# Table of formation energy, density of states near the Fermi level and volume per atom: crystals of space group C2/m

The formation energy, density of states near the Fermi level and volume per atom below were calculated for 12 crystals of space group C2/m with PBEsol, using GPAW 26.7.0.

| crystal | formation energy (eV/atom) | DOS within 0.2 eV of the Fermi level (states/eV per atom) | volume per atom (Å³) |
|---|---|---|---|
| NbPt2Te2Se4 | -0.3265 | 0.749 | 23.0 |
| In2CuSn | 0.0873 | 0.389 | 21.8 |
| Li3Al2Sb2 | -0.0891 | 0.272 | 20.8 |
| In2Ni3Bi2 | -0.0761 | 0.497 | 18.9 |
| PtAs2 | -0.1532 | 0.347 | 18.1 |
| TiNbGa6 | -0.4173 | 0.270 | 15.4 |
| NbReGe4 | -0.2084 | 0.322 | 15.1 |
| TaCu | 0.2508 | 0.763 | 15.0 |
| WP2 | -0.4824 | 0.272 | 14.5 |
| Hf4TiC5 | -0.9454 | 0.143 | 11.9 |
| Ta3Nb2C5 | -0.6693 | 0.328 | 11.0 |
| Co2PtSnO4 | -1.0077 | 0.267 | 10.8 |

Volume per atom ranges from 10.8 Å³ for Co2PtSnO4 to 23.0 Å³ for NbPt2Te2Se4. By and large, the crystals with the higher formation energy are also those with the larger volume per atom. Compare TaCu with NbPt2Te2Se4. With 0.2508 eV/atom, TaCu has the higher formation energy (against -0.3265 eV/atom), yet its volume per atom of 15.0 Å³ is smaller than the 23.0 Å³ of NbPt2Te2Se4.